### Calculated volume per atom and Debye temperature of crystals that contain oxygen

Calculations with rigid-ion Morse in LAMMPS 22 Jul 2025 provided the volume per atom and Debye temperature for the 8 crystals that contain oxygen in the following table.

| crystal | volume per atom (Å³) | elastic Debye temperature (K) |
|---|---|---|
| ZrO2 (fluorite) | 11.008 | 761.5 |
| Mg5Zn2O7 (C2/m) | 9.391 | 744.9 |
| Sr2SiGeO6 (P4/mmm) | 10.831 | 623.6 |
| BaSrTi2O6 (P4/mmm) | 12.449 | 577.1 |
| Ca3ZnO4 (R-3m) | 12.448 | 516.0 |
| Sr3MgO4 (Pm-3m) | 15.635 | 419.3 |
| SiGeSn2O8 (P-4m2) | 23.587 | 330.9 |
| ZrSi2GeO8 (C2) | 16.114 | 255.1 |

Where the volume per atom is larger, the Debye temperature is in most cases lower. This does not hold for ZrO2 and Mg5Zn2O7. The volume per atom of ZrO2 is larger (11.008 Å³ against 9.391 Å³), while its Debye temperature is higher (761.5 K against 744.9 K). At 761.5 K, the Debye temperature of ZrO2 is the highest in the table, while ZrSi2GeO8 has the lowest, 255.1 K.